Films that contain sulfur: calculated band gap and ionisation energy

For 11 films that contain sulfur, the band gap and ionisation energy were calculated with PBE, using GPAW, and are summarised in the table.

| crystal | crystal structure | film | band gap (eV) | ionisation energy (eV) |
|---|---|---|---|---|
| ZnSO4(100) | I-4 | 5.0 Å | 4.270 | 8.210 |
| SiS2(110) | – | 10 Å, S at the surface | 2.448 | 6.752 |
| Ga2S3(010) | Cc | 6.6 Å | 1.968 | 6.111 |
| GaInS3(010) | Cm | 7.7 Å | 1.915 | 6.327 |
| Li3PS4(100) | I-42m | 8.4 Å | 1.894 | 5.746 |
| Be2Cd2TeS3(11-20) | P3m1 | 7.8 Å | 1.686 | 5.409 |
| CdS(110) | zinc blende | 10.5 Å | 1.547 | 5.961 |
| Al2CS(11-20) | R3m | 10.4 Å | 0.944 | 4.759 |
| Sn2SeS(11-20) | R-3m | 8.4 Å | 0.924 | 4.609 |
| MnCdS2(11-20) | R3m | 4.1 Å | 0.601 | 4.804 |
| InCuSeS(11-20) | P3m1 | 6.0 Å | 0.376 | 5.015 |

A general tendency is seen: as the band gap becomes larger, the ionisation energy mostly becomes higher too. The tendency does not hold for Al2CS(11-20) compared with InCuSeS(11-20). With band gap values of 0.944 eV and 0.376 eV, their ionisation energies are 4.759 eV and 5.015 eV, so the ionisation energy of Al2CS(11-20) is lower.